Table 1 lists the formation energy, density of states near the Fermi level and volume per atom of 9 crystals of space group Fd-3m. I calculated all values with PBE in VASP 6.6.1.

```
crystal  formation energy (eV/atom)  DOS within 0.2 eV of the Fermi level (states/eV per atom)  volume per atom (Å³)
NaAg                          -0.02                                                       0.30                21.827
LiZn                          -0.22                                                       0.32                14.668
NaAu                          -0.30                                                       0.32                20.545
LiCd                          -0.26                                                       0.34                19.147
NaTl                          -0.12                                                       0.42                28.333
CsSbP2                         0.42                                                       0.96                47.821
NaSbP2                         0.83                                                       0.97                47.197
RbSbP2                         0.51                                                       0.97                47.660
KSbP2                          0.57                                                       0.97                47.517
```

I observe a general tendency for the density of states near the Fermi level to be higher in crystals whose formation energy is higher, with some exceptions. This does not hold for NaAg and LiCd. Although NaAg has the higher formation energy (-0.02 eV/atom against -0.26 eV/atom), its density of states near the Fermi level (0.30 states/eV per atom) is lower than that of LiCd (0.34 states/eV per atom). Of the crystals in the table, 4 contain antimony. Their density of states near the Fermi level averages 0.97 states/eV per atom, against 0.34 states/eV per atom for all others.